# Computed mean nearest-neighbour distance and work function of films with (10-10) faces

The table lists the mean nearest-neighbour distance and work function of 11 films with (10-10) faces, all calculated with PBEsol in VASP.

```
crystal              crystal structure                     film  mean nearest-neighbour distance (Å)  work function (eV)
BaCaMg4(10-10)                       –  11 Å, Ba at the surface                               3.2128                2.52
TaN(10-10)                       P-62m                   15.0 Å                               2.0341                3.92
ZrHfC2(10-10)                     R-3m                    5.7 Å                               2.1326                3.95
HfTiC2(10-10)                     R-3m                    5.5 Å                               2.0374                3.98
PtBi(10-10)                  NiAs type                   11.3 Å                               2.7791                4.19
Ta6Ga2InC3(10-10)                    –   8 Å, In at the surface                               2.3075                4.26
In3Sb2As(10-10)                  P-3m1                   10.6 Å                               2.8326                4.33
Cd3Au3Si2Sn4(10-10)                  –  12 Å, Si at the surface                               2.7173                4.48
Tc(10-10)                          hcp                   11.8 Å                               2.6484                4.57
RhTe2(10-10)                 CdI2 type                   13.5 Å                               2.5859                4.73
NiPd(10-10)                      P-3m1                    4.6 Å                               2.4449                5.24
```

As far as this table goes, the work function does not follow the mean nearest-neighbour distance in any clear way. No crystal in the table exceeds BaCaMg4(10-10) in mean nearest-neighbour distance (3.2128 Å), and none falls below TaN(10-10) (2.0341 Å).